For 9 crystals that contain tellurium, the heat capacity at 300 K, band gap and Debye temperature were calculated with VASP 6.6.1 at the r2SCAN level. The results are given in the table.

\begin{tabular}{lrrr}
\hline
crystal & isobaric heat capacity at 300 K (J/(K·mol of atoms)) & band gap (eV) & elastic Debye temperature (K) \\
\hline
TlAgTe (Pnma) & 26.2 & 0.89 & 128.6 \\
HgTe (P3\_221) & 25.1 & 0.89 & 111.8 \\
MgHgTe2 (P-4m2) & 24.1 & 0.99 & 158.0 \\
Cu2HgSiTe4 (I-42m) & 24.1 & 0.29 & 212.3 \\
Mg3HgTe4 (P-43m) & 23.8 & 1.54 & 174.5 \\
MgTe (zinc blende) & 23.5 & 3.10 & 198.2 \\
Mg2TeSe (P-4m2) & 23.3 & 2.53 & 226.1 \\
Mg2TeSe (I-42d) & 23.3 & 3.01 & 226.9 \\
SiTe2 (I-42d) & 23.1 & 1.36 & 161.4 \\
\hline
\end{tabular}

The heat capacity at 300 K and the band gap are found to change in opposite directions in most cases. Not every pair fits. For MgTe the heat capacity at 300 K is 23.5 J/(K·mol of atoms) and the band gap is 3.10 eV. For SiTe2 they are 23.1 J/(K·mol of atoms) and 1.36 eV. The band gap of MgTe is larger, although its heat capacity at 300 K is higher.

For the 5 entries that contain magnesium, the heat capacity at 300 K averages 23.6 J/(K·mol of atoms). The remaining entries average 24.6 J/(K·mol of atoms). The heat capacity at 300 K ranges from 23.1 J/(K·mol of atoms) for SiTe2 to 26.2 J/(K·mol of atoms) for TlAgTe.